**Computed band gap and mean nearest-neighbour distance, crystals that contain silicon**

For 14 crystals that contain silicon, the table gives the band gap and mean nearest-neighbour distance as calculated with LDA in CP2K. Unlike the other values, the mean atomic mass follows directly from the formula.

| crystal | structure | band gap (eV) | mean nearest-neighbour distance (Å) | mean atomic mass (u) |
|---|---|---|---|---|
| CaMgSi | half-Heusler | 0.7 | 2.8778 | 31 |
| Ti2SiGe | Pmmm | 0.0 | 2.5848 | 49 |
| Ti2SiGe | Pmma | 0.0 | 2.5526 | 49 |
| Si4GeSn | P3m1 | 0.1 | 2.3745 | 51 |
| Si5Ge11 | Pm | 0.2 | 2.3738 | 59 |
| Si6GeSn | P3m1 | 0.0 | 2.3703 | 45 |
| Si5Pb | P-1 | 0.0 | 2.3641 | 58 |
| Si7Ge | P-43m | 0.4 | 2.3399 | 34 |
| Ni6Si2Ge | P-6 | 0.0 | 2.2967 | 53 |
| Co3NiSi4 | R3 | 0.0 | 2.2873 | 43 |
| GeSiC2 | P-4m2 | 1.5 | 1.8957 | 31 |
| SiGeSnN4 | I2_12_12_1 | 2.1 | 1.7880 | 39 |
| MgSiF6 | P4/mmm | 1.3 | 1.7315 | 21 |
| Si2GeSn2CN8 | Pm | 1.2 | 1.6987 | 35 |

In most cases, a higher mean atomic mass goes together with a smaller band gap. The tendency does not hold for Si5Ge11 and Ti2SiGe (Pmmm). With 59 u against 49 u, Si5Ge11 has the higher mean atomic mass, yet its band gap (0.2 eV) is larger than that of Ti2SiGe (Pmmm) (0.0 eV). The tendency also fails for Si4GeSn and Co3NiSi4. Si4GeSn reaches a higher mean atomic mass than Co3NiSi4, 51 u against 43 u, and still ends up with a larger band gap: 0.1 eV compared with 0.0 eV.